Crystals that contain titanium: density, density of states near the Fermi level and mean nearest-neighbour distance from calculation

For 8 crystals that contain titanium, the density, density of states near the Fermi level and mean nearest-neighbour distance were calculated with MS2 in VASP, and the table gathers the results.

```
crystal            density (g/cm³)  DOS within 0.2 eV of the Fermi level (states/eV per atom)  mean nearest-neighbour distance (Å)
TiTa3C4 (Pm-3m)               12.3                                                       0.29                               2.2102
Ti3Pd5 (P4/mmm)                9.2                                                       0.61                               2.6526
Ti2TaPtSi4 (Pmmm)              8.3                                                       0.73                               2.5326
TiMo3N4 (P-6m2)                8.2                                                       0.42                               2.1406
Ti2TaRuSi4 (Pmmm)              7.1                                                       0.54                               2.5112
Ti2NbCN2 (P3m1)                6.3                                                       0.37                               2.1331
TiAs (NiAs type)               5.9                                                       0.75                               2.5881
TiN (rock salt)                5.4                                                       0.41                               2.1171
```

Of all the crystals listed, TiAs has the highest density of states near the Fermi level (0.75 states/eV per atom) and TiTa3C4 the lowest density of states near the Fermi level (0.29 states/eV per atom). Where the mean nearest-neighbour distance is larger, the density of states near the Fermi level is usually higher too. TiTa3C4 and TiN do not fit the pattern. The mean nearest-neighbour distance of TiTa3C4, 2.2102 Å, is larger than that of TiN, 2.1171 Å, but its density of states near the Fermi level is lower: 0.29 states/eV per atom versus 0.41 states/eV per atom. Those that contain nitrogen, 3 in all, reach a mean density of states near the Fermi level of 0.40 states/eV per atom, while the remaining crystals average 0.58 states/eV per atom. Similar mean nearest-neighbour distances, 2.5326 Å for Ti2TaPtSi4 and 2.5112 Å for Ti2TaRuSi4, go here with clearly different densities of states near the Fermi level, 0.73 states/eV per atom and 0.54 states/eV per atom.